Distance to the site's neighbours and change in volume per atom of point defects in crystals that contain beryllium

The table lists distance to the site's neighbours and change in volume per atom for 13 point defects in crystals that contain beryllium. All values were calculated with SevenNet-l3i5 in SevenNet 0.13.0.

```json
[
  {"crystal": "BeCu2GeSe4", "crystal structure": "I-42m", "defect": "As-doped, cell of 32 atoms", "mean distance to neighbours (Å)": 2.371, "change in volume (%)": -0.07},
  {"crystal": "Zn3BeO4", "crystal structure": "Cm", "defect": "16.7% Cu", "mean distance to neighbours (Å)": 1.976, "change in volume (%)": -0.98},
  {"crystal": "ZnBeO2", "crystal structure": "P3m1", "defect": "Bi-doped, cell of 48 atoms", "mean distance to neighbours (Å)": 2.258, "change in volume (%)": 1.91},
  {"crystal": "Be2GaCuSe4", "crystal structure": "I-42m", "defect": "Co-doped, cell of 32 atoms", "mean distance to neighbours (Å)": 2.416, "change in volume (%)": 0.51},
  {"crystal": "BeF2", "crystal structure": "P6_222", "defect": "Cu-doped, cell of 27 atoms", "mean distance to neighbours (Å)": 1.911, "change in volume (%)": 0.64},
  {"crystal": "BeSiN2", "crystal structure": "I-42d", "defect": "C-doped, cell of 32 atoms", "mean distance to neighbours (Å)": 1.780, "change in volume (%)": 0.77},
  {"crystal": "BeCdGe2As4", "crystal structure": "I-4", "defect": "Sb-doped, cell of 40 atoms", "mean distance to neighbours (Å)": 2.671, "change in volume (%)": 1.19},
  {"crystal": "Be2Cu", "crystal structure": "cubic Laves", "defect": "Ni-doped, cell of 24 atoms", "mean distance to neighbours (Å)": 2.487, "change in volume (%)": -0.96},
  {"crystal": "BeSe", "crystal structure": "zinc blende", "defect": "Te-doped, cell of 54 atoms", "mean distance to neighbours (Å)": 2.416, "change in volume (%)": 0.97},
  {"crystal": "LiBeAs", "crystal structure": "P4/nmm", "defect": "Ge-doped, cell of 24 atoms", "mean distance to neighbours (Å)": 2.275, "change in volume (%)": 0.07},
  {"crystal": "BeCdTeSe", "crystal structure": "P3m1", "defect": "I-doped, cell of 36 atoms", "mean distance to neighbours (Å)": 2.578, "change in volume (%)": 1.26},
  {"crystal": "BeAg2SiS4", "crystal structure": "I-4", "defect": "Sn-doped, cell of 40 atoms", "mean distance to neighbours (Å)": 2.437, "change in volume (%)": 2.24},
  {"crystal": "BeCo", "crystal structure": "CsCl type", "defect": "Ga-doped, cell of 32 atoms", "mean distance to neighbours (Å)": 2.343, "change in volume (%)": 3.09}
]
```

Sorting the table by distance to the site's neighbours leaves the change in volume per atom without any clear pattern. Ga-doped BeCo and Zn3BeO4 with 16.7% Cu mark the two ends of the range in change in volume per atom, with 3.09 % and -0.98 %. Bi-doped ZnBeO2 and Ge-doped LiBeAs have nearly the same distance to the site's neighbours, 2.258 Å and 2.275 Å, but clearly different changes in volume per atom, 1.91 % and 0.07 %.